## A look at the ionisation energy, electron affinity and band gap of single layers that contain sulfur

For this comparison I took 10 single layers that contain sulfur and calculated their ionisation energy, electron affinity and band gap with rev-vdW-DF2, using VASP 6.6.1. I used crystal structures that had already been relaxed with PBEsol.

```
crystal	ionisation energy (eV)	electron affinity (eV)	band gap (eV)
Sb2As2Te5S	4.77	4.377	0.398
Bi2Sb2Te5S	5.21	4.567	0.638
NbReW2S8	5.72	4.587	1.129
NbReWMoS8	5.80	4.613	1.187
NbReMo2S8	5.82	4.627	1.192
ZrHf2S6	6.49	5.373	1.121
Hf2SnS6	6.68	5.620	1.059
Zr2TiS6	6.30	5.739	0.559
ZrTiSnS6	6.50	5.760	0.741
TiSn2S6	6.52	5.971	0.552
```

I see a general tendency for the electron affinity to be larger when the ionisation energy is higher. It is a tendency, not a law. The rule does not hold for Hf2SnS6 compared with ZrTiSnS6. Its ionisation energy is higher (6.68 eV versus 6.50 eV), but its electron affinity is smaller (5.620 eV versus 5.760 eV). The 3 crystals that contain tin have a mean ionisation energy of 6.57 eV, the others one of 5.73 eV. The ionisation energies range from 4.77 eV for Sb2As2Te5S up to 6.68 eV for Hf2SnS6.